Using MS2 calculations run in VASP, the lattice parameter a, density and band gap were determined for 9 crystals of space group P-43m. The results are shown below. The column for the mean atomic mass requires no calculation, as its values are determined by the chemical formula alone.

| crystal | a (Å) | density (g/cm³) | band gap (eV) | mean atomic mass (u) |
|---|---|---|---|---|
| GaAl3N4 | 4.39 | 4.1 | 3.729 | 25.84 |
| Al3InSb4 | 6.25 | 4.6 | 1.192 | 85.35 |
| In4AsP3 | 5.95 | 4.9 | 0.728 | 78.39 |
| Sn3As4 | 5.76 | 5.7 | 0.717 | 93.69 |
| Si7Sn | 5.57 | 3.0 | 0.612 | 39.41 |
| AlIn3Sb4 | 6.43 | 5.4 | 0.502 | 107.31 |
| In4SbP3 | 6.06 | 5.0 | 0.331 | 84.25 |
| In4As3P | 6.05 | 5.4 | 0.223 | 89.38 |
| In4BiP3 | 6.10 | 5.6 | 0.000 | 95.15 |

- On the whole, the mean atomic mass follows the lattice parameter a, with crystals of larger lattice parameter a mostly showing a higher mean atomic mass.
- The trend does not hold for every pair. For In4SbP3 the lattice parameter a is 6.06 Å, larger than the 5.76 Å of Sn3As4, but the mean atomic mass of In4SbP3 is 84.25 u, which is lower than the 93.69 u found for Sn3As4.
- The lattice parameter a ranges from 4.39 Å for GaAl3N4 to 6.43 Å for AlIn3Sb4.